Using the unnamed code with r2SCAN+rVV10, we calculated the density and volume per atom of 8 crystals of space group P-6m2. The table summarizes the values. The mean atomic mass is taken from the formula of each crystal and was not calculated.

| crystal | density (g/cm³) | mean atomic mass (u) | volume per atom (Å³) |
|---|---|---|---|
| B2SbN | 4.184 | 39.3 | 15.6 |
| Ga2NCl | 3.936 | 47.2 | 19.9 |
| HfGaP2F | 5.846 | 65.8 | 18.7 |
| VAsSe4 | 5.600 | 73.6 | 21.8 |
| MgSnSe2 | 3.816 | 75.2 | 32.7 |
| TiMoSe4 | 5.940 | 76.6 | 21.4 |
| GaAg6Sn | 9.872 | 104.5 | 17.6 |
| HgPbSe2 | 6.632 | 141.4 | 35.4 |

Of the crystals in the table, GaAg6Sn has the highest density, at 9.872 g/cm³, and MgSnSe2 has the lowest, at 3.816 g/cm³. In most cases, a higher mean atomic mass goes together with a higher density. Comparing MgSnSe2 with B2SbN shows an exception. The mean atomic mass of MgSnSe2 is higher (75.2 u against 39.3 u), while its density is lower (3.816 g/cm³ against 4.184 g/cm³). MgSnSe2 has heavier atoms than B2SbN, which on its own would raise its density. Its atoms, however, take up more room: 32.7 Å³ per atom for MgSnSe2 against 15.6 Å³ for B2SbN. Because density is the ratio of mass to volume per atom, the volume difference decides the comparison.